### Longitudinal speed of sound, formation energy and volume per atom for a set of crystals that contain germanium

Calculations with r2SCAN+D3(BJ) in the unnamed plane-wave code give the longitudinal speed of sound, formation energy and volume per atom of the 6 crystals that contain germanium listed here.

```json
[
  {"crystal": "ZrHfTiGeO8", "structure": "P2", "longitudinal speed of sound (km/s)": 6.8, "formation energy (eV/atom)": -3.11, "volume per atom (Å³)": 12.4},
  {"crystal": "HfGeO4", "structure": "Cmmm", "longitudinal speed of sound (km/s)": 7.1, "formation energy (eV/atom)": -2.75, "volume per atom (Å³)": 10.9},
  {"crystal": "Zn2Ge2AsP3", "structure": "C2", "longitudinal speed of sound (km/s)": 5.8, "formation energy (eV/atom)": -0.26, "volume per atom (Å³)": 20.2},
  {"crystal": "SiGeSn2O8", "structure": "P2/m", "longitudinal speed of sound (km/s)": 8.2, "formation energy (eV/atom)": -2.07, "volume per atom (Å³)": 10.2},
  {"crystal": "ZrGeO4", "structure": "Cmmm", "longitudinal speed of sound (km/s)": 8.3, "formation energy (eV/atom)": -2.70, "volume per atom (Å³)": 11.0},
  {"crystal": "MgGeN2", "structure": "P3m1", "longitudinal speed of sound (km/s)": 7.6, "formation energy (eV/atom)": -0.56, "volume per atom (Å³)": 11.8}
]
```

Among these crystals, the longitudinal speed of sound is highest for ZrGeO4 and lowest for Zn2Ge2AsP3, at 8.3 km/s and 5.8 km/s respectively. On the whole, the crystals whose volume per atom is larger are those whose longitudinal speed of sound is lower. The trend does not hold everywhere. Compared with HfGeO4, ZrGeO4 has a larger volume per atom (11.0 Å³ against 10.9 Å³), but its longitudinal speed of sound is higher (8.3 km/s against 7.1 km/s).

Not all of these crystals have necessarily been made. Such calculations cannot tell which can be, and some exist only on paper.